## A table of Young's modulus, maximum zone-centre phonon frequency without LO shift, bulk modulus and minimum optical phonon frequency for crystals of space group P2/m that contain oxygen

Below are the Young's modulus, maximum zone-centre phonon frequency without LO shift, bulk modulus and minimum optical phonon frequency of 10 crystals of space group P2/m that contain oxygen. Each value comes from a MACE-MPA-0 calculation carried out in MACE.

```json
[
  {"crystal": "LiLaZrTiO6", "Young's modulus (GPa)": 232.1, "max. phonon at Γ, no LO shift (cm⁻¹)": 763.7, "bulk modulus (GPa)": 163.7, "min. optical phonon at Γ (cm⁻¹)": -257.30},
  {"crystal": "BaSrBi4O12", "Young's modulus (GPa)": 68.5, "max. phonon at Γ, no LO shift (cm⁻¹)": 580.0, "bulk modulus (GPa)": 62.5, "min. optical phonon at Γ (cm⁻¹)": 41.95},
  {"crystal": "InCu7O4", "Young's modulus (GPa)": 28.1, "max. phonon at Γ, no LO shift (cm⁻¹)": 589.9, "bulk modulus (GPa)": 66.8, "min. optical phonon at Γ (cm⁻¹)": 44.81},
  {"crystal": "BaSrSb4O12", "Young's modulus (GPa)": 113.4, "max. phonon at Γ, no LO shift (cm⁻¹)": 664.1, "bulk modulus (GPa)": 85.3, "min. optical phonon at Γ (cm⁻¹)": 63.64},
  {"crystal": "BaSrAs4O12", "Young's modulus (GPa)": 134.0, "max. phonon at Γ, no LO shift (cm⁻¹)": 712.7, "bulk modulus (GPa)": 104.1, "min. optical phonon at Γ (cm⁻¹)": 66.65},
  {"crystal": "GaInCu2O4", "Young's modulus (GPa)": 123.5, "max. phonon at Γ, no LO shift (cm⁻¹)": 625.9, "bulk modulus (GPa)": 128.7, "min. optical phonon at Γ (cm⁻¹)": 78.86},
  {"crystal": "IrRu3O8", "Young's modulus (GPa)": 209.5, "max. phonon at Γ, no LO shift (cm⁻¹)": 605.4, "bulk modulus (GPa)": 237.7, "min. optical phonon at Γ (cm⁻¹)": 100.50},
  {"crystal": "Li4CoCuO4", "Young's modulus (GPa)": 118.5, "max. phonon at Γ, no LO shift (cm⁻¹)": 549.1, "bulk modulus (GPa)": 82.4, "min. optical phonon at Γ (cm⁻¹)": 103.29},
  {"crystal": "Mg4SiSnO8", "Young's modulus (GPa)": 221.5, "max. phonon at Γ, no LO shift (cm⁻¹)": 772.5, "bulk modulus (GPa)": 143.5, "min. optical phonon at Γ (cm⁻¹)": 118.69},
  {"crystal": "NaLiNi2O4", "Young's modulus (GPa)": 165.0, "max. phonon at Γ, no LO shift (cm⁻¹)": 473.3, "bulk modulus (GPa)": 107.9, "min. optical phonon at Γ (cm⁻¹)": 165.63}
]
```

The Young's modulus ranges from 28.1 GPa for InCu7O4 up to 232.1 GPa for LiLaZrTiO6. The bulk modulus and the Young's modulus largely go together: a higher bulk modulus usually comes with a higher Young's modulus. InCu7O4 and BaSrBi4O12 provide a counterexample. The bulk modulus of InCu7O4 is higher (66.8 GPa against 62.5 GPa), but the Young's modulus of InCu7O4 is lower (28.1 GPa against 68.5 GPa). The mean Young's modulus is 90.0 GPa for the 3 crystals that contain copper and 163.4 GPa for those that do not. The Young's modulus falls step by step along BaSrAs4O12 134.0 GPa, BaSrSb4O12 113.4 GPa, BaSrBi4O12 68.5 GPa, where one element is replaced by the next one down its group. Negative values in the phonon table are how imaginary frequencies are written, so any structure whose row contains one is not stable in this form.